**Results for crystals of space group Pmm2: bulk modulus and product of resistivity and mean free path**

This table holds bulk modulus and product of resistivity and mean free path of 8 crystals of space group Pmm2, each computed with PBEsol using the unnamed plane-wave code.

| crystal | bulk modulus (GPa) | resistivity × mean free path (×10⁻¹⁶ Ω m²) |
|---|---|---|
| GaInAsN | 92.33 | 27.110 |
| WMoSiGe | 213.03 | 19.351 |
| TaWSiC | 246.36 | 14.655 |
| Mo2SiC | 251.39 | 12.046 |
| TiNbCN | 270.19 | 9.375 |
| TiNbN2 | 301.49 | 10.762 |
| PtIrWMo | 335.62 | 9.946 |
| VMoN2 | 368.40 | 8.648 |

The bulk modulus spans 92.33 GPa (GaInAsN) to 368.40 GPa (VMoN2). In most cases a higher bulk modulus comes with a smaller product of resistivity and mean free path. Not every pair follows this. For TiNbN2 the bulk modulus is 301.49 GPa, for TiNbCN it is 270.19 GPa, yet the product of resistivity and mean free path of TiNbN2, at 10.762 ×10⁻¹⁶ Ω m², is larger than the 9.375 ×10⁻¹⁶ Ω m² of TiNbCN.